Listed below are 16 films with (110) faces that contain oxygen with their mean nearest-neighbour distance and surface energy, as obtained from PET-OMat-S calculations in UPET.

```
crystal	crystal structure	film	mean nearest-neighbour distance (Å)	surface energy (J/m²)
SiO2(110)	C222_1	13.0 Å	1.593	1.8
CaCrO4(110)	I4_1/amd	10.4 Å	1.776	0.4
In2Ge2O7(110)	C2/m	10.6 Å	1.847	0.8
LuVO4(110)	I4_1/amd	7.4 Å	1.821	0.8
Y2Si2O7(110)	C2/m	16.1 Å	1.751	0.9
Ba2ZnMoO6(110)	Fm-3m	8.7 Å	2.114	0.7
TaCrO4(110)	I4_1md	7.0 Å	1.926	1.2
SrEuO2(110)	P4/mmm	7.7 Å	2.510	0.4
Zn3SO2(110)	Cmc2_1	5.2 Å	1.991	0.5
HfSiO4(110)	I4_1/amd	9.2 Å	1.726	1.2
MnNiO2(110)	P4/mmm	4.4 Å	2.120	0.6
In2Si2O7(110)	C2/m	10.4 Å	1.736	0.8
LuPO4(110)	I4_1/amd	4.8 Å	1.666	0.9
Si2N2O(110)	Cmc2_1	18.9 Å	1.669	1.9
Lu2Si2O7(110)	C2/m	10.7 Å	1.737	1.0
V2Cd2O7(110)	C2/m	5.4 Å	1.826	0.4
```

A larger mean nearest-neighbour distance mostly goes with a lower surface energy in this set. The tendency does not hold in every case. Compare TaCrO4(110) and In2Si2O7(110): the former has the larger mean nearest-neighbour distance (1.926 Å against 1.736 Å), but its surface energy is higher (1.2 J/m² against 0.8 J/m²). Averaged over the 6 crystals that contain silicon, the surface energy is 1.3 J/m². Over the others it is 0.7 J/m².